## The gap between filled and empty levels and maximum atomic spin moment of point defects in crystals that contain nitrogen, as calculated

Below are the gap between filled and empty levels and maximum atomic spin moment of 9 point defects in crystals that contain nitrogen, all calculated with PW91 in SIESTA 5.4.2. The crystal structures were relaxed with PBEsol before these calculations.

```
crystal     crystal structure                                                                               defect  gap between filled and empty levels (eV)  max. spin moment of an atom (μB)
Ge3N4                   I-43d                                                     F interstitial, cell of 29 atoms                                      0.00                               0.1
Al3Ga2InN6               P3m1                                                           Pb-doped, cell of 36 atoms                                      0.00                               0.2
Al2PN                    P3m1                  P vacancy, −2% biaxial strain in the (0001) plane, cell of 35 atoms                                      0.00                               0.5
BN                   wurtzite                                                           Hg-doped, cell of 36 atoms                                      0.00                               0.2
AlGa2N3                    Cm                                                    Al interstitial, cell of 37 atoms                                      0.14                               0.3
Al3BN4                  P-42m  Al vacancy (site 1 of 2), +2.4% biaxial strain in the (001) plane, cell of 31 atoms                                      0.45                               0.5
Si3N4                    P31c                                            close pair of C dopants, cell of 28 atoms                                      0.73                               0.7
Si3Ge3N8                   R3                                                            C-doped, cell of 28 atoms                                      0.91                               0.6
InAlN2                   P3m1                 Fe-doped, +1.6% biaxial strain in the (0001) plane, cell of 36 atoms                                      0.93                               3.9
```

There is a tendency for a larger maximum atomic spin moment to come with a larger gap between filled and empty levels. The P vacancy in Al2PN doesn't follow this. Its maximum atomic spin moment is larger than that of the Al interstitial in AlGa2N3 (0.5 μB against 0.3 μB), yet its gap between filled and empty levels, 0.00 eV, is smaller than the 0.14 eV of the Al interstitial in AlGa2N3.